## Crystals of four elements compared by degree of spin polarisation near the Fermi level and density of states near the Fermi level

The degree of spin polarisation near the Fermi level and density of states near the Fermi level listed here for 13 crystals of four elements are calculated values (PBEsol, GPAW). The mean atomic mass follows directly from each formula and is not an output of the calculations.

| crystal | degree of spin polarisation (%) | DOS within 0.2 eV of the Fermi level (states/eV per atom) | mean atomic mass (u) |
|---|---|---|---|
| KCrCuN2 (P-4m2) | 58.0 | 0.4 | 36.5 |
| Sr2FeCoO6 (P4/mmm) | 54.3 | 0.4 | 38.6 |
| Mn4AlInB4 (Cmmm) | 11.6 | 0.7 | 40.5 |
| AlFe2BiO6 (R3) | 99.6 | 0.5 | 44.4 |
| La2VCoO6 (P4/mmm) | 59.9 | 0.4 | 48.4 |
| Al4Co2NiAg (Pmmm) | 3.7 | 0.4 | 49.0 |
| Ba2VSiS6 (P-3m1) | 97.3 | 0.4 | 54.6 |
| AlCoNiRh (I-4m2) | 47.0 | 1.0 | 61.9 |
| CsCoCuS2 (I-4m2) | 50.9 | 0.8 | 63.9 |
| VInTl2F6 (Fm-3m) | 100.0 | 0.7 | 68.9 |
| Fe6CoNi2Pt (P4mm) | 42.3 | 0.9 | 70.6 |
| BaCoSeO (Cmcm) | 59.6 | 0.6 | 72.8 |
| Cs2HfTiBr6 (P-3m1) | 16.3 | 0.3 | 97.2 |

The degree of spin polarisation near the Fermi level is highest for VInTl2F6 (100.0 %) and lowest for Al4Co2NiAg (3.7 %). The table shows no clear relation between degree of spin polarisation near the Fermi level and mean atomic mass.

Close in degree of spin polarisation near the Fermi level (59.9 %, 59.6 %), La2VCoO6 and BaCoSeO are clearly apart in mean atomic mass (48.4 u, 72.8 u). Mean degree of spin polarisation near the Fermi level: 85.7 % for the 3 crystals that contain vanadium, 44.3 % for the remaining ones.